### Table of band gap, formation energy and effective hole mass for crystals of space group I-4m2 that contain nitrogen

Here are band gap, formation energy and effective hole mass for 8 crystals of space group I-4m2 that contain nitrogen. The calculations used r2SCAN and were carried out in VASP.

\begin{tabular}{lrrr}
\hline
crystal & band gap (eV) & formation energy (eV/atom) & hole mass (mₑ) \\
\hline
Ga4InN5 & 1.35 & -0.53 & 0.3 \\
ScAlIn2N4 & 1.31 & -0.75 & 0.8 \\
Ga3B2N5 & 3.36 & -0.62 & 0.5 \\
B3PN2 & 1.64 & -0.59 & 0.3 \\
LuSc2AlN4 & 0.65 & -1.83 & 0.3 \\
AlB2PN2 & 1.43 & -0.73 & 0.4 \\
YAlGa2N4 & 0.91 & -0.76 & 0.4 \\
La3Ge2N3O4 & 0.92 & -2.05 & 1.1 \\
\hline
\end{tabular}

A larger band gap tends to go with a higher formation energy. Ga3B2N5 and Ga4InN5 run against this tendency. The band gap of Ga3B2N5 is larger, at 3.36 eV against 1.35 eV. Yet its formation energy is lower, at -0.62 eV/atom against -0.53 eV/atom. Whether all of these crystals can be made is not shown by these calculations. Some have never been made.